The gap between filled and empty levels, distance to the site's neighbours and maximum atomic spin moment in the following table are calculated values. They were obtained with PBEsol in the unnamed code for 7 point defects in crystals that contain titanium.

<table>
<tr><th>crystal</th><th>crystal structure</th><th>defect</th><th>gap between filled and empty levels (eV)</th><th>mean distance to neighbours (Å)</th><th>max. spin moment of an atom (μB)</th></tr>
<tr><td>CaTiGeO5</td><td>C2/c</td><td>P-doped, cell of 32 atoms</td><td>0.53</td><td>2.172</td><td>0.31</td></tr>
<tr><td>BaTiO3</td><td>R3m</td><td>Rh-doped, cell of 35 atoms</td><td>0.00</td><td>2.004</td><td>0.47</td></tr>
<tr><td>TiSi2O6</td><td>C222</td><td>4.17% N</td><td>0.38</td><td>1.683</td><td>0.49</td></tr>
<tr><td>ZrTiO4</td><td>Pmc2_1</td><td>N-doped, cell of 24 atoms</td><td>0.31</td><td>2.057</td><td>0.49</td></tr>
<tr><td>La2Ti2O7</td><td>Cmc2_1</td><td>7.14% N</td><td>0.10</td><td>1.917</td><td>0.52</td></tr>
<tr><td>SrTiO3</td><td>I4/mcm</td><td>Si-doped, cell of 40 atoms</td><td>0.06</td><td>2.336</td><td>0.58</td></tr>
<tr><td>ZrHfTi2O8</td><td>Cm</td><td>V-doped, cell of 36 atoms</td><td>0.14</td><td>1.938</td><td>0.70</td></tr>
</table>

The maximum atomic spin moment does not follow the distance to the site's neighbours in any clear way here. Of all crystals in the table, Si-doped SrTiO3 has the largest distance to the site's neighbours (2.336 Å), and TiSi2O6 with 4.17% N has the smallest distance to the site's neighbours (1.683 Å).